Formation energy and net spin moment per atom of crystals that contain manganese

Listed are 10 crystals that contain manganese with their formation energy and net spin moment per atom, as calculated with revTPSS in VASP 6.6.1.

<table>
<tr><th>crystal</th><th>structure</th><th>formation energy (eV/atom)</th><th>net moment per atom (μB)</th></tr>
<tr><td>Mn2FeSnC</td><td>P4/mmm</td><td>-0.10</td><td>0.7</td></tr>
<tr><td>MnCu3</td><td>Cu3Au type</td><td>0.12</td><td>1.0</td></tr>
<tr><td>MnPt3</td><td>Cu3Au type</td><td>-0.37</td><td>1.1</td></tr>
<tr><td>MnAg3</td><td>Cu3Au type</td><td>0.17</td><td>1.1</td></tr>
<tr><td>MnAu3</td><td>Cu3Au type</td><td>-0.03</td><td>1.1</td></tr>
<tr><td>MnCoTe</td><td>half-Heusler</td><td>-0.10</td><td>1.3</td></tr>
<tr><td>MnCoS</td><td>half-Heusler</td><td>-0.03</td><td>1.3</td></tr>
<tr><td>MnFeNiPt</td><td>P4mm</td><td>-0.14</td><td>1.9</td></tr>
<tr><td>MnFeNiPd</td><td>P4mm</td><td>-0.06</td><td>1.9</td></tr>
<tr><td>Mn2Sn</td><td>P6_3/mmc</td><td>0.04</td><td>2.0</td></tr>
</table>

No consistent connection between formation energy and net spin moment per atom appears in the table. Mn2FeSnC has the smallest net spin moment per atom (0.7 μB), and Mn2Sn the largest (2.0 μB).

Calculations of this kind do not show whether all of these crystals can be made, and some exist only on paper.